The numbers below are calculated, not measured. They give lattice parameter c, mean nearest-neighbour distance and density for 9 crystals of the NiAs type, from MACE-MPA-0 runs in MACE 0.3.16. I didn't calculate the mean atomic mass. It's taken from the formula of each crystal.

<table>
<tr><th>crystal</th><th>c (Å)</th><th>mean nearest-neighbour distance (Å)</th><th>mean atomic mass (u)</th><th>density (g/cm³)</th></tr>
<tr><td>MgS</td><td>6.20</td><td>2.6131</td><td>28.2</td><td>2.63</td></tr>
<tr><td>MgSe</td><td>6.48</td><td>2.7620</td><td>51.6</td><td>4.07</td></tr>
<tr><td>SrO</td><td>6.27</td><td>2.5986</td><td>51.8</td><td>4.92</td></tr>
<tr><td>MoC</td><td>5.72</td><td>2.1952</td><td>54.0</td><td>8.70</td></tr>
<tr><td>MgTe</td><td>6.86</td><td>2.9854</td><td>76.0</td><td>4.74</td></tr>
<tr><td>FePd</td><td>8.72</td><td>2.6903</td><td>81.1</td><td>9.57</td></tr>
<tr><td>CrTe</td><td>6.39</td><td>2.8588</td><td>89.8</td><td>6.39</td></tr>
<tr><td>GdAs</td><td>7.22</td><td>2.9838</td><td>116.1</td><td>7.28</td></tr>
<tr><td>PbTe</td><td>7.86</td><td>3.2971</td><td>167.4</td><td>7.77</td></tr>
</table>

Of all these crystals, FePd has the largest lattice parameter c and MoC the smallest. The values are 8.72 Å and 5.72 Å. There is a rough trend. A larger mean nearest-neighbour distance mostly comes with a larger lattice parameter c. It doesn't hold for every pair. MgTe has a mean nearest-neighbour distance of 2.9854 Å and FePd one of 2.6903 Å. Still, the lattice parameter c of MgTe (6.86 Å) is smaller than that of FePd (8.72 Å).